# Calculated Young's modulus, bulk modulus and density for crystals of space group Pmmm

Below are the Young's modulus, bulk modulus and density of 7 crystals of space group Pmmm. The calculations used MACE-MPA-0 as implemented in MACE.

```
crystal        Young's modulus (GPa)  bulk modulus (GPa)  density (g/cm³)
Zn3Pt3Si2                      51.67                 160           12.198
CoPd3Si8                       38.06                 139            5.408
TiCrCN                        293.31                 204            5.845
BaSrTiMnO6                    231.00                 146            5.665
FeCoNi2Pd2Pt2                 221.88                 198           12.764
BaSrCuO3                      117.50                  88            5.702
Au3Pd3Ir4                     187.10                 208           17.879
```

Au3Pd3Ir4 has the highest bulk modulus in the table, 208 GPa, and BaSrCuO3 has the lowest bulk modulus, 88 GPa. Compared pair by pair, the crystal whose bulk modulus is higher usually has the higher density too. CoPd3Si8 and BaSrCuO3 run counter to this tendency. The bulk modulus of CoPd3Si8 (139 GPa) exceeds that of BaSrCuO3 (88 GPa), whereas the density of CoPd3Si8 (5.408 g/cm³) is lower than that of BaSrCuO3 (5.702 g/cm³). TiCrCN and Au3Pd3Ir4 have nearly the same bulk modulus, 204 GPa and 208 GPa, but clearly different densities: 5.845 g/cm³ and 17.879 g/cm³.

Calculations of this kind do not show whether all of these crystals can be made. Some of them exist only on paper.